### Calculated lattice parameter a and density of crystals of space group P-3m1 that contain nitrogen

The lattice parameter a and density given here for 6 crystals of space group P-3m1 that contain nitrogen come from CHGNet 0.3.0+D3(BJ) calculations in the chgnet package. Mean atomic mass is derived from composition and is not a calculated result.

| crystal | a (Å) | mean atomic mass (u) | density (g/cm³) |
|---|---|---|---|
| Mg2PbN2 | 3.54 | 56.8 | 6.7 |
| SrMg2N2 | 3.59 | 32.8 | 3.9 |
| Sc2AlN3 | 3.05 | 26.5 | 4.3 |
| Sc2InN3 | 3.20 | 41.1 | 5.9 |
| Mg2CdN2 | 3.51 | 37.8 | 5.0 |
| CaMg2N2 | 3.53 | 23.3 | 3.0 |

No clear link between mean atomic mass and lattice parameter a appears here. SrMg2N2 has the largest lattice parameter a in the table (3.59 Å), Sc2AlN3 the smallest lattice parameter a (3.05 Å).